## Calculated band gap and formation energy for a set of crystals that contain scandium

Calculations with PBEsol in Quantum ESPRESSO 7.5 provided the band gap and formation energy of the 11 crystals that contain scandium collected in the following table. The column for mean atomic mass is derived from the composition of each crystal rather than from the calculations.

```
crystal,mean atomic mass (u),band gap (eV),formation energy (eV/atom)
ScAg (CsCl type),76,0.0,-0.3085
La2ScTiO6 (R-3),47,0.0,-3.4441
ScZn2InO5 (P6_3/mmc),41,1.6,-2.0672
Y2ScGaO6 (R3),39,4.2,-3.1296
ScTi3Ru4 (Im-3m),74,0.0,-0.6967
ScH2F (P4/mmm),16,2.0,-1.4457
ScAlGa2N4 (Cmmm),33,0.4,-0.9406
Sc4GaN5 (R-3m),32,0.3,-1.7051
Ba2ScHfO6 (Fm-3m),59,0.0,-3.1698
ScGaCu2O4 (P312),38,1.6,-1.8753
NaScF4 (R-3m),24,6.3,-3.5464
```

A larger band gap is, for the most part, accompanied by a lower mean atomic mass. A counterexample is provided by Y2ScGaO6 and Sc4GaN5. With a band gap of 4.2 eV, Y2ScGaO6 exceeds the 0.3 eV of Sc4GaN5 in this respect, yet its mean atomic mass is higher: 39 u, as opposed to 32 u for Sc4GaN5.

Calculations of this kind do not establish whether all of these crystals can be synthesized, and some of them exist only as theoretical structures.